### Band gaps computed for crystals of space group Pnc2

The band gaps given here for 11 crystals of space group Pnc2 are results of PBEsol calculations carried out with GPAW 26.7.0. The mean atomic mass is not a calculated result but follows from the formula.

| crystal | band gap (eV) | mean atomic mass (u) |
|---|---|---|
| TiGeO4 | 2.4 | 30.7 |
| TiNbO4 | 0.0 | 34.1 |
| SnSiO4 | 2.5 | 35.1 |
| CsAlSiO4 | 3.8 | 36.0 |
| Sc2TaNbO8 | 2.9 | 41.0 |
| GeSnO4 | 1.3 | 42.6 |
| HfTiO4 | 3.2 | 48.4 |
| NbMnC | 0.0 | 53.3 |
| HfSnO4 | 3.0 | 60.2 |
| ZnWSe4 | 0.0 | 94.2 |
| CdWSe4 | 0.0 | 102.0 |

A mean band gap of 2.4 eV is found for the 8 crystals that contain oxygen, compared with 0.0 eV for the rest. No clear relation between the mean atomic mass and the band gap is seen in this table. Calculations with PBEsol usually underestimate band gaps compared with measurement.